**Calculated mean nearest-neighbour distance, density and minimum direct gap of crystals of space group R-3m**

What follows is a table of mean nearest-neighbour distance, density and minimum direct gap for 14 crystals of space group R-3m, computed with SIESTA 5.4.2 at the PBE level. No calculation is needed for the mean atomic mass, which is obtained from the composition given by the formula.

```
crystal   mean nearest-neighbour distance (Å)  density (g/cm³)  minimum direct gap (eV)  mean atomic mass (u)
YAl4N5                                  2.113            4.540                      1.4                  26.7
Li4BrCl3                                2.622            2.429                      5.0                  26.8
CuScO2                                  1.925            4.465                      2.3                  35.1
YOF                                     2.336            5.087                      4.9                  41.3
YCuO2                                   1.959            4.865                      2.8                  46.1
ScAgO2                                  2.114            5.391                      3.0                  46.2
HfTiO4                                  2.115            7.835                      1.8                  48.4
ScAuF4                                  2.179            6.343                      1.0                  53.0
CaMgI2F2                                2.376            3.007                      3.1                  59.4
CaZnI2F2                                2.287            3.270                      2.8                  66.2
KLuS2                                   2.835            4.609                      3.1                  69.5
LiInSe2                                 2.814            5.179                      1.0                  69.9
NaLuSe2                                 2.886            5.870                      2.9                  89.0
YTlS2                                   2.888            5.579                      2.6                  89.4
```

Among the crystals listed, the largest mean nearest-neighbour distance belongs to YTlS2 (2.888 Å) and the smallest mean nearest-neighbour distance to CuScO2 (1.925 Å). The mean nearest-neighbour distances and mean atomic masses in the table broadly rise together, so that a crystal with a larger mean nearest-neighbour distance usually also has a higher mean atomic mass. One departure from this trend is Li4BrCl3: its mean nearest-neighbour distance of 2.622 Å is larger than that of HfTiO4 (2.115 Å), yet its mean atomic mass, 26.8 u, is lower than the 48.4 u of HfTiO4.